For each of 10 crystals that contain bismuth, the table shows the volume per atom, density of states near the Fermi level and density. These are calculated values (AM05, VASP 6.6.1).

```
crystal    structure  volume per atom (Å³)  DOS within 0.2 eV of the Fermi level (states/eV per atom)  density (g/cm³)
YBi        rock salt                30.387                                                      0.154             8.14
InBiS2         P-6m2                28.373                                                      0.221             5.68
InGeBiTe4      I-4m2                31.148                                                      0.375             6.91
Ca6SnBiN2      Fm-3m                22.893                                                      0.462             4.32
Ca6PbBiN2      Fm-3m                23.079                                                      0.465             4.93
PtBi       NiAs type                22.567                                                      0.466            14.87
ThBiTe        P4/nmm                30.160                                                      0.472            10.44
Ca6SiBiN2      Fm-3m                22.172                                                      0.501             3.79
MnBi       NiAs type                21.736                                                      0.532            10.08
Ni3CuBi2       P-6m2                15.591                                                      0.622            11.67
```

The range of density of states near the Fermi level runs from 0.154 states/eV per atom for YBi up to 0.622 states/eV per atom for Ni3CuBi2. On the whole, the density of states near the Fermi level drops as the volume per atom rises, though not in every case. Compare ThBiTe and Ca6SnBiN2. The volume per atom is 30.160 Å³ for ThBiTe and 22.893 Å³ for Ca6SnBiN2, so ThBiTe has the larger volume per atom. Still, its density of states near the Fermi level of 0.472 states/eV per atom is higher than the 0.462 states/eV per atom of Ca6SnBiN2.